Using SIESTA 5.4.2 and PBE, we determined the density, formation energy and lattice parameter a of 10 crystals of space group Pmmm that contain lanthanum. The table summarizes these results. The column for mean atomic mass followed from the composition alone and did not depend on the calculations.

\begin{tabular}{lrrrr}
\hline
crystal & mean atomic mass (u) & density (g/cm³) & formation energy (eV/atom) & a (Å) \\
\hline
BaLaAu10 & 187 & 14.0 & -0.308 & 4.791 \\
BaLaCd10 & 117 & 7.7 & -0.196 & 4.937 \\
BaLaAg10 & 113 & 8.2 & -0.058 & 4.752 \\
LiLaPbP2 & 83 & 6.1 & -0.722 & 4.107 \\
Ba2LaAg3O7 & 65 & 6.6 & -1.674 & 4.031 \\
LiLaSnP2 & 65 & 5.0 & -0.753 & 4.107 \\
LiLaCdP2 & 64 & 5.2 & -0.778 & 4.052 \\
LiLaGeP2 & 56 & 4.7 & -0.746 & 4.017 \\
Ba2LaCu3O7 & 55 & 6.4 & -1.941 & 3.910 \\
BaLi10La & 29 & 1.8 & 0.089 & 4.898 \\
\hline
\end{tabular}

The formation energy tended to rise with the lattice parameter a. The tendency did not hold for LiLaCdP2 compared with LiLaGeP2: with a larger lattice parameter a (4.052 Å against 4.017 Å), LiLaCdP2 had a lower formation energy, -0.778 eV/atom against -0.746 eV/atom.

The extremes of the lattice parameter a were 4.937 Å for BaLaCd10 and 3.910 Å for Ba2LaCu3O7. The formation energy of Ba2LaAg3O7 (-1.674 eV/atom) and that of LiLaGeP2 (-0.746 eV/atom) differed clearly, although their lattice parameter a was nearly the same, at 4.031 Å and 4.017 Å. A mean lattice parameter a of 4.071 Å was found for the 4 crystals that contain phosphorus, and one of 4.553 Å for the rest.